The table lists formation energy, density and lattice parameter a for 12 crystals of the CsCl type. I calculated all values with PET-OMat-S in UPET.

| crystal | formation energy (eV/atom) | density (g/cm³) | a (Å) |
|---|---|---|---|
| MgCu | −0.093 | 4.70 | 3.142 |
| YP | −1.093 | 4.74 | 3.475 |
| CoSi | −0.412 | 6.69 | 2.785 |
| LiPd | −0.431 | 7.02 | 2.993 |
| TlSe | −0.084 | 8.82 | 3.764 |
| GaRu | −0.255 | 10.18 | 3.031 |
| NiRu | 0.272 | 10.76 | 2.911 |
| RuMo | 0.341 | 10.87 | 3.111 |
| InAu | −0.118 | 12.01 | 3.507 |
| RhW | 0.394 | 15.49 | 3.132 |
| CuPt | −0.101 | 15.64 | 3.017 |
| ReW | 0.098 | 19.65 | 3.150 |

There is no obvious link between the formation energy and the lattice parameter a in these data. The lattice parameter a is largest for TlSe, with 3.764 Å, and smallest for CoSi, with 2.785 Å.